Calculated lattice parameter c, lattice thermal conductivity at 300 K, band gap and elastic constant C33 of crystals of space group R-3 that contain oxygen

The table below holds the lattice parameter c, lattice thermal conductivity at 300 K, band gap and elastic constant C33 of 13 crystals of space group R-3 that contain oxygen, obtained from PBEsol calculations performed in VASP.

```
crystal   c (Å)  lattice thermal conductivity at 300 K (W/(m K))  band gap (eV)  C33 (GPa)
CsAlC2O6  20.07                                             3.24          4.600       71.0
RbAlC2O6  18.81                                             3.89          4.621       64.2
KAlC2O6   17.78                                             4.88          4.644       58.8
SrSnB2O6  16.81                                             7.24          3.817      119.8
CaCdC2O6  16.49                                             3.49          3.542       92.4
CaMgC2O6  15.85                                             6.84          5.028      110.8
CdGeO3    15.00                                             7.77          1.562      227.1
MgSnB2O6  14.90                                            14.49          3.838      189.3
CdTiO3    14.85                                             5.73          3.013      214.2
LiAlC2O6  14.59                                             9.57          4.639      120.6
MgTiO3    13.85                                            11.15          3.592      270.7
MgGeO3    13.76                                            15.40          3.916      291.7
MgSiO3    13.58                                            23.81          6.020      352.2
```

MgSiO3 has the highest lattice thermal conductivity at 300 K in the table at 23.81 W/(m K), while CsAlC2O6 has the lowest at 3.24 W/(m K). In most cases, the lattice thermal conductivity at 300 K is lower where the lattice parameter c is larger. The trend does not hold for KAlC2O6 and CaCdC2O6. Although the lattice parameter c of KAlC2O6 is larger (17.78 Å versus 16.49 Å), its lattice thermal conductivity at 300 K, 4.88 W/(m K), is higher than that of CaCdC2O6, 3.49 W/(m K). The comparison of SrSnB2O6 with CdTiO3 shows the same kind of deviation, as SrSnB2O6 has a larger lattice parameter c, 16.81 Å compared with 14.85 Å, and nevertheless a higher lattice thermal conductivity at 300 K, 7.24 W/(m K) compared with 5.73 W/(m K). A nearly equal lattice parameter c does not imply a similar lattice thermal conductivity at 300 K: MgGeO3 and MgSiO3 show 13.76 Å and 13.58 Å, but 15.40 W/(m K) and 23.81 W/(m K).